**Crystals of space group Cm: band gap and effective hole mass**

We calculated the band gap and effective hole mass of 11 crystals of space group Cm. The method was RPBE, and the runs were done in GPAW 26.7.0. The structures were relaxed beforehand. That was done with PBE. The mean atomic mass is given by the composition. The calculations do not produce it.

```
crystal,band gap (eV),mean atomic mass (u),hole mass (mₑ)
Al3InO6,2.64,29.2,5.63
AlGa3O6,2.53,33.2,3.43
Al3Ga5N8,2.66,33.9,0.54
Sc3InO6,3.55,34.6,2.83
ScAlGaInN4,1.89,39.1,0.62
YScAlInN4,1.52,41.5,0.65
Al2GaAsP2,1.68,43.4,0.32
Zn3CdO4,0.42,46.6,0.29
AlGaInP3,1.61,50.7,0.26
GaInN2,0.42,53.1,0.16
Pb3TeSeS,0.60,143.4,0.23
```

The effective hole mass and the mean atomic mass tend to go opposite ways. A larger effective hole mass usually comes with a lower mean atomic mass. There can be exceptions. Compare YScAlInN4 with Al3Ga5N8. The effective hole mass is 0.65 mₑ for YScAlInN4 and 0.54 mₑ for Al3Ga5N8. The mean atomic mass is 41.5 u for YScAlInN4 and 33.9 u for Al3Ga5N8. So here the trend breaks, since the mean atomic mass of YScAlInN4 is higher. Al3InO6 has the largest effective hole mass here, 5.63 mₑ. GaInN2 has the smallest, 0.16 mₑ.